Calculations with PBEsol+DMFT in w2dynamics 1.1.5 on the bands of Quantum ESPRESSO 7.5 have given us the maximum lasting d-shell moment and quasiparticle mass enhancement of 8 crystals of the CsCl type that contain ruthenium, which are set out in the table below. The structures used here were relaxed beforehand with r2SCAN. The DMFT results are for the paramagnetic state at 600 K. The column for mean atomic mass is derived from the formulas alone and required no calculation.

| crystal | max. lasting moment of a d shell (μB) | mean atomic mass (u) | mass enhancement |
|---|---|---|---|
| PtRu | 0.40 | 148.1 | 1.3 |
| AgRu | 0.53 | 104.5 | 1.5 |
| RuGe | 0.00 | 86.8 | 1.1 |
| GaRu | 0.16 | 85.4 | 1.2 |
| VRu | 0.45 | 76.0 | 1.4 |
| TiRu | 0.02 | 74.5 | 1.1 |
| RuSi | 0.00 | 64.6 | 1.1 |
| AlRu | 0.13 | 64.0 | 1.2 |

The table suggests that a larger maximum lasting d-shell moment goes, more often than not, with a larger quasiparticle mass enhancement.